### Band gaps of crystals that contain sulfur

The following table covers 11 crystals that contain sulfur. Their band gaps are not measured values but results of rSCAN calculations that I carried out with GPAW. The geometry of each crystal comes from a prior relaxation with PBE. The column of mean atomic masses is derived from the formulas alone.

| crystal | mean atomic mass (u) | band gap (eV) |
|---|---|---|
| Y2SO2 (P-3m1) | 48.37 | 3.398 |
| CaSiGe2S5 (Cm) | 41.52 | 0.679 |
| TeS3 (Im-3m) | 55.95 | 0.000 |
| Au2S (Pn-3m) | 142.00 | 2.312 |
| In2S (Pn-3m) | 87.23 | 0.000 |
| SnS2 (Fd-3m) | 60.94 | 1.479 |
| K2S (antifluorite) | 36.75 | 2.632 |
| CdSiGe2S5 (Cm) | 49.56 | 0.323 |
| MgZnIn4S8 (F-43m) | 57.53 | 1.843 |
| Cs2S (antifluorite) | 99.29 | 2.226 |
| CsGaS2 (C2/c) | 66.69 | 3.473 |

In this table, the mean atomic mass and the band gap show no clear relation to each other.

Whether each of these crystals can actually be made is not shown by such calculations. Some are known only on paper.